Below you'll find distance to the site's neighbours and change in volume per atom of 14 sulfur-doped crystals that contain nitrogen, as calculated with PET-MAD-S 1.6 in UPET.

```
crystal    crystal structure                     defect  mean distance to neighbours (Å)  change in volume (%)
In3AsPN                 P3m1  S-doped, cell of 24 atoms                           2.5976                 0.138
NbW2C2N                 P3m1  S-doped, cell of 24 atoms                           2.3363                 3.322
Ti2N                I4_1/amd  S-doped, cell of 30 atoms                           2.2628                 3.358
Zr2HfCN2               P-3m1  S-doped, cell of 24 atoms                           2.4536                 2.960
MoN                   P6_3mc  S-doped, cell of 32 atoms                           2.3829                 2.754
Ga3AsPN                 P3m1  S-doped, cell of 24 atoms                           2.4057                 0.890
WN                  wurtzite  S-doped, cell of 36 atoms                           2.4065                 2.214
Al4PN3                  P3m1  S-doped, cell of 32 atoms                           2.2923                 0.087
HfTi3CN3              P4/mmm  S-doped, cell of 32 atoms                           2.4036                 3.218
Ga2AsN                   R3m  S-doped, cell of 28 atoms                           2.5110                 4.727
Zr2HfTiN4               P2/m  S-doped, cell of 32 atoms                           2.4305                 3.099
Ga2PN                    R3m  S-doped, cell of 28 atoms                           2.3379                -0.061
Ta2AlMoN2               P4mm  S-doped, cell of 24 atoms                           2.3659                 4.010
HfTiCN                   R3m  S-doped, cell of 28 atoms                           2.4232                 3.123
```

S-doped In3AsPN has the largest distance to the site's neighbours here (2.5976 Å), and S-doped Ti2N the smallest (2.2628 Å). There's no obvious connection between distance to the site's neighbours and change in volume per atom in these numbers. Between S-doped NbW2C2N and S-doped Ga2PN there is little difference in distance to the site's neighbours (2.3363 Å vs. 2.3379 Å), but a clear one in change in volume per atom (3.322 % vs. -0.061 %).